Calculated Poisson's ratio and Debye temperature of crystals that contain magnesium

We report calculated Poisson's ratio and Debye temperature for 11 crystals that contain magnesium. Calculations used MACE-MPA-0 in MACE 0.3.16.

```
crystal              Poisson's ratio  elastic Debye temperature (K)
Li2MgPb (P6_3/mmc)             0.238                            235
MgZnCd2O4 (Pm)                 0.375                            312
MgPb2Se2S (Immm)               0.290                            210
MgSi2B2 (Pnnm)                 0.312                            620
LiMg2Ag3 (P-3m1)               0.333                            223
MgZnCdO3 (Cm)                  0.365                            346
MgCd3Cu8 (P-4m2)               0.323                            284
Mg6TeSe3S2 (Pm)                0.341                            268
MgTiN2 (I-42d)                 0.323                            603
Mg2Zn2SiGeS8 (C2/m)            0.354                            334
Mg2Al3InO8 (Cm)                0.315                            627
```

The Poisson's ratio ranges from 0.238 for Li2MgPb to 0.375 for MgZnCd2O4. No clear relation between Poisson's ratio and Debye temperature is apparent in this set. Averaged over the 3 crystals that contain zinc, the Poisson's ratio is 0.365. The other crystals average 0.309.

These calculations do not establish whether all of these crystals can be synthesised. Some are known only as computed structures.